The 13 crystals of space group Fm-3m in the table below are compared by their mean nearest-neighbour distance and electronic permittivity. Every entry is a calculated value, obtained with r2SCAN as implemented in the unnamed code.

```
crystal,mean nearest-neighbour distance (Å),electronic relative permittivity
SiF3,1.758,2.304
Li2PtH6,1.793,3.847
Mg2TaAlO6,2.017,3.977
Sr2HfSiO6,2.018,3.932
K2NaAlF6,2.065,1.946
Sr2HfGeO6,2.090,4.004
PbF3,2.122,2.679
Ba2ZrPdO6,2.197,6.428
Sr2HfSnO6,2.208,3.890
Cs3AlF6,2.217,2.207
Cs2PtF6,2.228,2.235
Ba2ZrPbO6,2.274,4.730
Cs2AgSbCl6,2.886,4.097
```

In this table, the mean nearest-neighbour distance and the electronic permittivity show no clear relation to each other. The highest electronic permittivity in the table belongs to Ba2ZrPdO6 (6.428), the lowest to K2NaAlF6 (1.946).